### Calculated work function, density of states near the Fermi level and surface energy for films with (10-10) faces

We have now calculated the work function, density of states near the Fermi level and surface energy for 9 films with (10-10) faces, using PBE in GPAW 26.7.0, and the results are collected in the table.

```
crystal         crystal structure    film  work function (eV)  DOS within 0.2 eV of the Fermi level (states/eV per atom)  surface energy (J/m²)
Ru(10-10)                     hcp   7.1 Å                 4.8                                                        1.4                   2.92
Fe2Ni(10-10)                P-3m1  14.0 Å                 4.3                                                        1.1                   2.18
TaMoN2(10-10)               P-3m1   7.5 Å                 4.4                                                        0.5                   2.03
CoRh(10-10)             NiAs type   4.6 Å                 4.9                                                        1.4                   1.92
Hf(10-10)                     hcp   8.3 Å                 3.9                                                        1.3                   1.86
MoGe(10-10)                P6/mmm   6.2 Å                 4.3                                                        0.8                   1.77
Lu(10-10)                     hcp  12.2 Å                 3.5                                                        1.7                   1.07
NiCu2Ag(10-10)              P-3m1   9.2 Å                 4.7                                                        0.7                   0.99
CoNiTe4(10-10)              P-3m1   6.6 Å                 4.9                                                        0.8                   0.45
```

Knowing the work function of a crystal in this table tells us little about its density of states near the Fermi level.